**Crystals of space group R-3m and their calculated maximum atomic spin moments**

The maximum atomic spin moments given here for 10 crystals of space group R-3m were obtained by calculation, with PBEsol as the method and FLEUR as the code. A prior relaxation with PBE provided the crystal structures on which these calculations are based. The mean atomic mass listed here is derived from the formula, not computed by the workflow.

```json
[
  {"crystal": "AlCo", "max. spin moment of an atom (μB)": 0.719, "mean atomic mass (u)": 43.0},
  {"crystal": "VCdN2", "max. spin moment of an atom (μB)": 0.750, "mean atomic mass (u)": 47.8},
  {"crystal": "HfCrC2", "max. spin moment of an atom (μB)": 1.522, "mean atomic mass (u)": 63.6},
  {"crystal": "Co2Ni4Pd", "max. spin moment of an atom (μB)": 1.843, "mean atomic mass (u)": 65.6},
  {"crystal": "InFe2Co4Ge", "max. spin moment of an atom (μB)": 2.859, "mean atomic mass (u)": 66.9},
  {"crystal": "Co3Cu3Sn2", "max. spin moment of an atom (μB)": 1.513, "mean atomic mass (u)": 75.6},
  {"crystal": "Fe3Pd2", "max. spin moment of an atom (μB)": 2.977, "mean atomic mass (u)": 76.1},
  {"crystal": "CoRu", "max. spin moment of an atom (μB)": 1.146, "mean atomic mass (u)": 80.0},
  {"crystal": "InFe2Co4Pb", "max. spin moment of an atom (μB)": 2.919, "mean atomic mass (u)": 83.7},
  {"crystal": "Eu2TeSe", "max. spin moment of an atom (μB)": 6.801, "mean atomic mass (u)": 127.6}
]
```

For most pairs of crystals in the table, the one whose maximum atomic spin moment is larger also has the higher mean atomic mass. The comparison between Co2Ni4Pd and CoRu departs from this pattern, since Co2Ni4Pd has the larger maximum atomic spin moment, 1.843 μB against 1.146 μB, while its mean atomic mass is lower, 65.6 u against 80.0 u. Among all entries, Eu2TeSe shows the largest maximum atomic spin moment and AlCo the smallest maximum atomic spin moment, with values of 6.801 μB and 0.719 μB respectively.